In this section we turn to 14 point defects in crystals that contain indium, whose distance to the site's neighbours and change in volume per atom were calculated with MACE-MPA-0 using MACE and are set out in the table below.

```
crystal     crystal structure                                                                defect  mean distance to neighbours (Å)  change in volume (%)
InAlN2                    R3m                                            Zn-doped, cell of 28 atoms                            2.037                −1.719
Ga5InAs6                   Pm                                                              8.33% Sn                            2.663                 1.980
GaInSb2                   R3m                                                              12.5% Pb                            2.948                 1.976
YIn3N4                  Pm-3m                                                               6.25% C                            2.386                 0.682
ScGaInN3                 P3m1                                                                3.7% O                            2.297                 0.351
AlIn4As3P2                R3m                                                              8.33% Cd                            2.623                 0.079
Sc3InN4                I4/mmm                                            Hg-doped, cell of 32 atoms                            2.372                 0.834
Zn5In                     R32                                            Al-doped, cell of 24 atoms                            2.833                 0.730
GaInAs2                 P-4m2                                                              12.5% Sn                            2.679                 0.062
In2O3                    R-3c                                             H-doped, cell of 40 atoms                            2.303                 0.157
InSb              zinc blende                                            Sr-doped, cell of 32 atoms                            3.151                 2.310
GaInO3                    R-3                                            Zn-doped, cell of 40 atoms                            2.135                 0.673
Ga5InP6                    Cm                                             N-doped, cell of 24 atoms                            2.126                −4.285
InF3                     R-3c  Mg-doped, −1.5% biaxial strain in the (0001) plane, cell of 32 atoms                            2.037                −0.367
```

Of the crystals listed, Sr-doped InSb has the largest change in volume per atom, 2.310 %, and N-doped Ga5InP6 the smallest, at −4.285 %. The change in volume per atom broadly follows the distance to the site's neighbours, so that crystals whose distance to the site's neighbours is larger tend to have a change in volume per atom that is larger too. The tendency does not hold everywhere. Compared with Hg-doped Sc3InN4, GaInAs2 with 12.5% Sn has the larger distance to the site's neighbours (2.679 Å against 2.372 Å) but a change in volume per atom that is smaller, 0.062 % against 0.834 %. Although the distance to the site's neighbours of Zn-doped GaInO3 (2.135 Å) is close to that of N-doped Ga5InP6 (2.126 Å), the two are clearly apart in change in volume per atom, with 0.673 % against −4.285 %.